**Values of ionisation energy, electron affinity and minimum direct gap for a set of films that contain silicon**

All values in the table come from PBE+D4 calculations in VASP 6.6.1, and they cover the ionisation energy, electron affinity and minimum direct gap of 6 films that contain silicon. Relaxation of the structures was done earlier, with PBEsol.

```
crystal	crystal structure	film	ionisation energy (eV)	electron affinity (eV)	minimum direct gap (eV)
Si2N2O(110)	Cmc2_1	18.8 Å	6.7	2.9	3.9
SiO2(0001)	P3_221	10.9 Å	8.4	4.6	3.8
SiC(10-10)	wurtzite	8.0 Å, H-capped	5.0	2.0	3.2
SrAl2Si2(11-20)	P-3m1	4.2 Å	4.1	3.4	0.9
CaAl2Si2(11-20)	P-3m1	4.1 Å	4.4	3.7	0.9
SrCaSi(010)	Pnma	9.8 Å	2.9	2.5	0.4
```

Crystals with a larger minimum direct gap mostly have a higher ionisation energy as well, though not in every case. Against this, Si2N2O(110) has a larger minimum direct gap than SiO2(0001) (3.9 eV against 3.8 eV), while its ionisation energy is lower: 6.7 eV against 8.4 eV. Of all the crystals here, Si2N2O(110) has the largest minimum direct gap (3.9 eV) and SrCaSi(010) the smallest (0.4 eV).